## Table of density of states near the Fermi level and mean nearest-neighbour distance for films that contain sulfur

The 11 films that contain sulfur below are listed with their density of states near the Fermi level and mean nearest-neighbour distance, computed by PBE in VASP.

| crystal | crystal structure | film | DOS within 0.2 eV of the Fermi level (states/eV per atom) | mean nearest-neighbour distance (Å) |
|---|---|---|---|---|
| Ti3S2O(10-10) | – | 8 Å, O at the surface | 1.0 | 2.2981 |
| Ti3SeS2(10-10) | – | 8 Å, Se at the surface | 0.9 | 2.4273 |
| NiS(10-10) | NiAs type | 9.0 Å | 0.8 | 2.3380 |
| TiS(11-20) | WC type | 11.4 Å | 0.7 | 2.4464 |
| Ir3Te4S2(100) | – | 10 Å, S at the surface | 0.7 | 2.5170 |
| TeS3(111) | Im-3m | 8.0 Å | 0.7 | 2.4685 |
| TiMoCS(11-20) | P-6m2 | 6.4 Å | 0.6 | 2.1299 |
| Ni3S2(10-11) | R32 | 12.2 Å | 0.5 | 2.2301 |
| NiSbS(001) | P2_13 | 11.9 Å | 0.5 | 2.3921 |
| YS(001) | rock salt | 13.8 Å | 0.4 | 2.7150 |
| ZnCuS4(001) | P2_1/c | 5.9 Å | 0.3 | 2.1844 |

Of the crystals listed, YS(001) has the largest mean nearest-neighbour distance (2.7150 Å) and TiMoCS(11-20) the smallest (2.1299 Å). The data show no systematic dependence of density of states near the Fermi level on mean nearest-neighbour distance.